Point defects in crystals that contain oxygen: distance to the site's neighbours and change in volume per atom

Listed are 10 point defects in crystals that contain oxygen and their distance to the site's neighbours and change in volume per atom. The calculations used MACE-MPA-0+D3(BJ) and were carried out in MACE.

```
crystal    crystal structure                                               defect  mean distance to neighbours (Å)  change in volume (%)
NaNbO3                   R3c                           Mo-doped, cell of 30 atoms                           1.8709                 −0.70
SrTiO3                    Cm  16.7% V, +0.75% biaxial strain in the (11-20) plane                           1.9588                 −0.26
HfGeO4                  Cmmm                                              12.5% N                           1.9840                  1.18
MgZnO2                  P3m1                           Cu-doped, cell of 32 atoms                           2.0067                 −0.27
Ta3NbO10                  Cm                                                10% N                           2.0143                  0.40
LuScSi2O7                 C2                           Cl-doped, cell of 33 atoms                           2.0505                  3.33
Mg2ZnO3                P-3m1                            N-doped, cell of 54 atoms                           2.0742                  0.29
GeSnO4                  Cmmm                           In-doped, cell of 24 atoms                           2.1183                  0.80
MgZn2O3               P2_1/m                           Li-doped, cell of 24 atoms                           2.1493                 −1.24
In2O3                   Ia-3                           Zn-doped, cell of 40 atoms                           2.1688                 −0.40
```

The change in volume per atom does not follow the distance to the site's neighbours in any consistent way here. The change in volume per atom is largest for Cl-doped LuScSi2O7, at 3.33 %, and smallest for Li-doped MgZn2O3, at −1.24 %.